**The band gap and electron affinity of films that contain nitrogen**

This table gives the band gap and electron affinity of 13 films that contain nitrogen. The figures were calculated, using HSE06 within VASP. The geometries used here come from an earlier relaxation with r2SCAN.

| crystal | crystal structure | film | band gap (eV) | electron affinity (eV) |
|---|---|---|---|---|
| YAl2GaN4(010) | C2/m | 6.1 Å | 2.09 | 2.3 |
| ScGaN2(11-20) | P3m1 | 10.1 Å | 2.93 | 2.0 |
| Sc5GaN6(010) | C2/m | 14.1 Å | 1.63 | 2.3 |
| BN(10-10) | wurtzite | 4.4 Å | 5.60 | 0.9 |
| YScN2(100) | P4/nmm | 8.4 Å | 0.78 | 2.5 |
| InN(110) | zinc blende | 10.6 Å | 1.06 | 4.7 |
| Sc3InN4(100) | I4/mmm | 4.5 Å | 2.27 | 2.2 |
| GaN(110) | rock salt | 13.4 Å | 1.04 | 4.2 |
| YWN3(001) | C2/c | 5.8 Å | 2.75 | 3.2 |
| ScAlN2(110) | P4/mmm | 15.0 Å | 2.27 | 2.0 |
| ScInN2(110) | P4/mmm | 4.6 Å | 0.68 | 3.5 |
| YN(110) | rock salt | 10.3 Å | 1.52 | 1.9 |
| Sn3N4(0001) | P6_3/m | 5.2 Å | 0.82 | 5.5 |

Of the crystals listed, BN(10-10) has the largest band gap (5.60 eV) and ScInN2(110) the smallest (0.68 eV). There is a tendency, rather than a strict rule, for a larger electron affinity to accompany a smaller band gap. The trend does not hold for YWN3(001) and YN(110). Although the electron affinity of YWN3(001) is larger (3.2 eV against 1.9 eV), its band gap of 2.75 eV is larger than the 1.52 eV of YN(110). The tendency fails too for InN(110) relative to YScN2(100). The electron affinity of InN(110) is larger (4.7 eV and 2.5 eV respectively), but its band gap is larger (1.06 eV and 0.78 eV respectively).